# Mean nearest-neighbour distance, electron affinity and minimum direct gap of films that contain selenium

This table holds the mean nearest-neighbour distance, electron affinity and minimum direct gap that I calculated for 10 films that contain selenium. The calculations were done with PBEsol in GPAW 26.7.0.

| crystal | crystal structure | film | mean nearest-neighbour distance (Å) | electron affinity (eV) | minimum direct gap (eV) |
|---|---|---|---|---|---|
| Zn3BeSeS3(11-20) | P3m1 | 5.6 Å | 2.208 | 3.499 | 2.63 |
| ZnSe(10-10) | wurtzite | 13.8 Å | 2.402 | 4.064 | 1.60 |
| ZnCdSe2(010) | Cm | 6.2 Å | 2.451 | 3.921 | 1.90 |
| MgHg2SeS2(100) | I-4m2 | 8.4 Å | 2.478 | 4.591 | 1.07 |
| Ge2SnSe3(010) | Cm | 4.0 Å | 2.593 | 3.884 | 1.41 |
| Sc2TeSe2(100) | I-4m2 | 8.2 Å | 2.601 | 5.152 | 0.29 |
| CdSe(110) | zinc blende | 17.2 Å | 2.601 | 4.692 | 0.97 |
| Cd2TeSe(11-20) | R3m | 8.9 Å | 2.635 | 4.132 | 1.33 |
| PbSe(001) | rock salt | 6.2 Å | 2.790 | 3.281 | 1.10 |
| Pb3SeS2(10-10) | P-3m1 | 14.6 Å | 2.801 | 4.102 | 0.65 |

Sorting by minimum direct gap shows a tendency: the crystals with a larger minimum direct gap mostly have a smaller mean nearest-neighbour distance. An exception is PbSe(001): its minimum direct gap (1.10 eV) is larger than that of Sc2TeSe2(100) (0.29 eV), yet its mean nearest-neighbour distance (2.790 Å) is larger than that of Sc2TeSe2(100) (2.601 Å). Likewise, Cd2TeSe(11-20) does not follow the tendency when compared with MgHg2SeS2(100). With 1.33 eV it has the larger minimum direct gap (against 1.07 eV for MgHg2SeS2(100)), while its mean nearest-neighbour distance is larger than that of MgHg2SeS2(100), at 2.635 Å versus 2.478 Å.